Density of states near the Fermi level and Fermi velocity computed for crystals of the NiAs type

The table lists density of states near the Fermi level and Fermi velocity for 8 crystals of the NiAs type, calculated with PBEsol in Elk. The structures used here were relaxed with PBE in advance. The formula alone gives the mean atomic mass. It is not a calculated result.

```
crystal,mean atomic mass (u),DOS within 0.2 eV of the Fermi level (states/eV per atom),mean Fermi velocity (×10⁵ m/s)
NbN,53.5,0.207,4.5
CdTe,120.0,0.221,4.6
MgAu,110.6,0.296,10.1
AuSn,157.8,0.334,11.3
NiSi,43.4,0.441,7.0
SnPb,163.0,0.541,9.5
TiS,40.0,0.605,2.7
TcN,55.5,0.649,5.5
```

Mean atomic mass and Fermi velocity tend to rise together. The trend does not hold for CdTe and NiSi. CdTe has the higher mean atomic mass, 120.0 u against 43.4 u, but its Fermi velocity is lower, 4.6 ×10⁵ m/s against 7.0 ×10⁵ m/s.